I computed volume per atom, density and formation energy for 10 crystals of space group P3m1 that contain chlorine with rev-vdW-DF2, using Quantum ESPRESSO 7.5. The results are in the table. I took the mean atomic mass from the formula, not from the calculations.

```
crystal      mean atomic mass (u)  volume per atom (Å³)  density (g/cm³)  formation energy (eV/atom)
Ca3SnCl8                       44                 28.09              2.6                      -2.233
ScAuAsCl                       88                 25.00              5.8                      -0.719
Ta4WN4Cl4                      85                 17.34              8.1                      -0.555
PdBrCl                         74                 22.49              5.5                      -0.366
CdPbPCl                        97                 25.34              6.3                      -0.215
Pb3As4P2Cl4                    87                 26.91              5.3                      -0.168
TlAuAsCl                      128                 31.31              6.8                      -0.144
AlAuAsCl                       84                 27.35              5.1                      -0.120
CdGePCl                        63                 22.13              4.7                      -0.049
CdSiSbCl                       74                 28.60              4.3                      -0.001
```

A higher density tends to go with a higher mean atomic mass, though not in every case. Compare Ta4WN4Cl4 and ScAuAsCl. The density of Ta4WN4Cl4 is higher (8.1 g/cm³ against 5.8 g/cm³), but its mean atomic mass, 85 u, is lower than that of ScAuAsCl, 88 u. Why is ScAuAsCl less dense than Ta4WN4Cl4 despite heavier atoms? Density is mean atomic mass divided by volume per atom, and each atom of ScAuAsCl occupies more space: 25.00 Å³ against 17.34 Å³. Of all entries, Ta4WN4Cl4 has the highest density (8.1 g/cm³) and Ca3SnCl8 the lowest (2.6 g/cm³).